# Crystals of space group P-3m1: Fermi velocity and density of states near the Fermi level

The table listed the Fermi velocity and density of states near the Fermi level of 7 crystals of space group P-3m1, calculated with PBE in GPAW. The crystal structures had been relaxed beforehand with PBEsol. The column of mean atomic masses was obtained from the formulas, not from the calculations.

| crystal | mean Fermi velocity (×10⁵ m/s) | DOS within 0.2 eV of the Fermi level (states/eV per atom) | mean atomic mass (u) |
|---|---|---|---|
| NiCu | 2.653 | 1.115 | 61.12 |
| LiTiS2 | 3.834 | 0.493 | 29.73 |
| VMoN2 | 4.872 | 0.473 | 43.73 |
| NbMoN2 | 6.005 | 0.390 | 54.22 |
| NiCuSn2 | 8.684 | 0.389 | 89.91 |
| ZrTaN2 | 4.944 | 0.423 | 75.05 |
| TaMoN2 | 6.080 | 0.393 | 76.23 |

The table showed a tendency for crystals of higher density of states near the Fermi level to have a lower Fermi velocity. The tendency did not hold for TaMoN2 and NbMoN2. With a higher density of states near the Fermi level (0.393 states/eV per atom against 0.390 states/eV per atom), TaMoN2 nevertheless had the higher Fermi velocity of the two (6.080 ×10⁵ m/s against 6.005 ×10⁵ m/s). Where a single element was replaced by the one below it in its group, the Fermi velocity increased each time (VMoN2 4.872 ×10⁵ m/s, NbMoN2 6.005 ×10⁵ m/s, TaMoN2 6.080 ×10⁵ m/s).